This table covers 10 crystals of space group Cm that contain chlorine. Its columns give the formation energy, density and volume per atom, computed with rev-vdW-DF2 using VASP. Keep in mind that the mean atomic mass is not computed. It is fixed by the formula.

| crystal | formation energy (eV/atom) | mean atomic mass (u) | density (g/cm³) | volume per atom (Å³) |
|---|---|---|---|---|
| Be2BrCl3 | -1.4938 | 34 | 2.47 | 22.9 |
| Sn4AsClF4 | -1.4737 | 66 | 5.18 | 21.2 |
| Be2Br3Cl | -1.3322 | 49 | 3.23 | 25.1 |
| I3ClF12 | -1.3279 | 40 | 3.99 | 16.7 |
| Sr2Sn2As3Cl3 | -1.1213 | 74 | 4.46 | 27.7 |
| CoNi2BrCl5 | -0.6994 | 48 | 3.93 | 20.3 |
| Co2NiBrCl5 | -0.6735 | 48 | 3.91 | 20.5 |
| MnBeAsCl | -0.3952 | 44 | 4.04 | 17.9 |
| MnBePCl | -0.3803 | 33 | 2.80 | 19.3 |
| MnBeSbCl | -0.1669 | 55 | 4.45 | 20.6 |

The mean atomic mass and the density tend to move together. A higher mean atomic mass usually comes with a higher density. There can be exceptions. Not every pair follows this. For Be2Br3Cl, the mean atomic mass is 49 u, above the 40 u of I3ClF12. But the density of Be2Br3Cl is 3.23 g/cm³, which is lower than the 3.99 g/cm³ of I3ClF12. Be2Br3Cl is the less dense of the two. This is despite its heavier atoms. The whole reason is volume: 25.1 Å³ per atom for Be2Br3Cl, 16.7 Å³ for I3ClF12. Density is mean atomic mass over volume per atom. Sn4AsClF4 has the highest density here, 5.18 g/cm³. Be2BrCl3 has the lowest, 2.47 g/cm³. 3 of the crystals contain arsenic. Their average density comes to 4.56 g/cm³. The other crystals average 3.54 g/cm³. In the series MnBePCl 2.80 g/cm³, MnBeAsCl 4.04 g/cm³, MnBeSbCl 4.45 g/cm³, one element is swapped for the next one down its group. Each swap raises the density.